**Values of minimum optical phonon frequency and formation energy for crystals that contain germanium**

The table lists the minimum optical phonon frequency and formation energy of 9 crystals that contain germanium, calculated with PBEsol in the unnamed code.

| crystal | min. optical phonon at Γ (cm⁻¹) | formation energy (eV/atom) |
|---|---|---|
| Si2Ge3 (R3m) | 51.58 | 0.0137 |
| GeSnS2 (P4/mmm) | -153.94 | -0.3330 |
| Ru4SiGe3 (R3) | 126.53 | -0.4055 |
| Sr2CaGa3Ge3H3 (R3) | 89.21 | -0.5191 |
| Mg2SiGeSe6 (R3) | 88.10 | -0.5776 |
| PdPtSiGe (P2_1/m) | 72.23 | -0.5997 |
| Ti2SiGe (P2_1/m) | 89.06 | -0.7610 |
| Sc2GeTe3Se (Imm2) | 23.32 | -0.8943 |
| ThGeS (I4/mmm) | 72.68 | -1.4890 |

The formation energy does not follow the minimum optical phonon frequency in any consistent way here.

Negative entries in the phonon frequency table are to be read as imaginary frequencies, and a structure that shows one is not stable in the given form.